Here 11 crystals of space group Fm-3m are set side by side by their density, band gap and volume per atom. Every value was computed with PBE using ABINIT.

\begin{tabular}{lrrr}
\hline
crystal & density (g/cm³) & band gap (eV) & volume per atom (Å³) \\
\hline
Cs2KInF6 & 4.197 & 5.486 & 21.12 \\
Cs2RbInF6 & 4.280 & 5.364 & 22.51 \\
Cs2NaInF6 & 4.579 & 5.307 & 18.77 \\
Cs2LiInF6 & 4.781 & 5.254 & 17.42 \\
Rb2TeCl6 & 2.894 & 2.615 & 32.59 \\
Sr2SbPO6 & 5.539 & 1.994 & 12.71 \\
Cs2SnBr6 & 4.031 & 1.393 & 39.55 \\
SnPb3 & 9.842 & 0.000 & 31.23 \\
InPb3 & 9.838 & 0.000 & 31.07 \\
Ba2SnPbO6 & 7.506 & 0.000 & 15.41 \\
NbIn3 & 7.920 & 0.000 & 22.92 \\
\hline
\end{tabular}

The series Cs2LiInF6 5.254 eV, Cs2NaInF6 5.307 eV, Cs2KInF6 5.486 eV, Cs2RbInF6 5.364 eV shows no steady trend in the band gap as one element is swapped for its heavier group neighbours. In most cases, the crystals with the larger band gap turn out to be the ones with the lower density.

Not every crystal follows suit. Although Cs2RbInF6 exceeds Rb2TeCl6 in band gap, with 5.364 eV against 2.615 eV, its density of 4.280 g/cm³ is higher than that of Rb2TeCl6, which is 2.894 g/cm³. A mean band gap of 5.353 eV for the 4 crystals that contain fluorine stands against 0.857 eV for all the others.

It is common for PBE to give band gaps that are smaller than measured values. With PBE, volumes are usually a bit larger than in measurements, so the resulting densities are slightly low.